**A survey of surface energy, mean nearest-neighbour distance, work function and density of states near the Fermi level in films with (100) faces that contain germanium**

All entries in the table below, the surface energy, mean nearest-neighbour distance, work function and density of states near the Fermi level of 10 films with (100) faces that contain germanium, are results of calculations with PBEsol performed in GPAW.

```
crystal	crystal structure	film	surface energy (J/m²)	mean nearest-neighbour distance (Å)	work function (eV)	DOS within 0.2 eV of the Fermi level (states/eV per atom)
TiVNiGe(100)	Pmn2_1	4.2 Å	1.907	2.3799	4.638	1.198
HfNiGe2(100)	Pmn2_1	3.9 Å	1.367	2.4027	4.806	0.418
AuRuGe2(100)	Pmn2_1	5.5 Å	1.404	2.4482	4.687	0.552
W3Si4Ge2(100)	Fmm2	9.2 Å	2.314	2.5349	4.466	0.577
NbWSi2Ge2(100)	C2/m	4.1 Å	1.901	2.5379	4.443	0.875
LaRhGe3(100)	I4mm	6.6 Å	1.133	2.5679	4.030	0.368
Zr2SiGe(100)	Pmn2_1	5.7 Å	1.878	2.5790	3.786	0.422
Lu2Al2SiGe(100)	Imm2	7.9 Å	1.225	2.5903	3.728	0.443
LaPd2Ge2(100)	I4/mmm	6.5 Å	1.385	2.5983	3.975	0.861
Ge2SnPb(100)	Pmn2_1	6.6 Å	0.645	2.7103	4.693	0.390
```

The surface energy is highest for W3Si4Ge2(100) (2.314 J/m²) and lowest for Ge2SnPb(100) (0.645 J/m²). As a rule, crystals with a higher surface energy also tend to have a higher density of states near the Fermi level, though the tendency is not strict.

A counterexample is provided by W3Si4Ge2(100) and NbWSi2Ge2(100). With a surface energy of 2.314 J/m², W3Si4Ge2(100) lies above NbWSi2Ge2(100) at 1.901 J/m², but its density of states near the Fermi level, at 0.577 states/eV per atom, is lower than the 0.875 states/eV per atom found for NbWSi2Ge2(100). The pair of Zr2SiGe(100) and LaPd2Ge2(100) also runs against the trend. The surface energy of Zr2SiGe(100) is higher, at 1.878 J/m² compared with 1.385 J/m² for LaPd2Ge2(100), but its density of states near the Fermi level of 0.422 states/eV per atom is lower than the 0.861 states/eV per atom found for LaPd2Ge2(100). TiVNiGe(100) and Zr2SiGe(100) have almost equal surface energy, 1.907 J/m² and 1.878 J/m², yet their density of states near the Fermi level is quite different: 1.198 states/eV per atom for the first and 0.422 states/eV per atom for the second.